### Calculated mean nearest-neighbour distance, band gap and formation energy of crystals of space group C222

The mean nearest-neighbour distance, band gap and formation energy of 10 crystals of space group C222 are given in the table below. None of these values is measured: each was calculated with PBE in VASP.

<table>
<tr><th>crystal</th><th>mean nearest-neighbour distance (Å)</th><th>band gap (eV)</th><th>formation energy (eV/atom)</th></tr>
<tr><td>In2SbP</td><td>2.81</td><td>0.00</td><td>0.1056</td></tr>
<tr><td>Ti2NiSi3</td><td>2.52</td><td>0.00</td><td>-0.4151</td></tr>
<tr><td>Ti2PdSi3</td><td>2.57</td><td>0.00</td><td>-0.4629</td></tr>
<tr><td>Hf2CoNi3Si4</td><td>2.38</td><td>0.00</td><td>-0.7515</td></tr>
<tr><td>ZrC2O6</td><td>1.45</td><td>2.91</td><td>-1.6154</td></tr>
<tr><td>ZrGe2O6</td><td>1.78</td><td>4.03</td><td>-2.1398</td></tr>
<tr><td>Hf2GeO6</td><td>1.84</td><td>4.35</td><td>-2.7525</td></tr>
<tr><td>Ti2NbVO8</td><td>1.96</td><td>0.00</td><td>-2.7843</td></tr>
<tr><td>ZrSi2O6</td><td>1.67</td><td>5.05</td><td>-2.9474</td></tr>
<tr><td>ZrHf2O6</td><td>1.95</td><td>4.53</td><td>-3.2708</td></tr>
</table>

The series ZrC2O6 2.91 eV, ZrSi2O6 5.05 eV, ZrGe2O6 4.03 eV replaces one element by the next one down the same group, and the band gap shows no steady trend. Crystals whose band gap is larger mostly turn out to have a lower formation energy. ZrC2O6 goes against this. Its band gap is larger than that of Ti2NbVO8 (2.91 eV against 0.00 eV), yet its formation energy is higher (-1.6154 eV/atom against -2.7843 eV/atom). For the 6 crystals that contain oxygen, the average band gap comes to 3.48 eV, against 0.00 eV for the remaining crystals.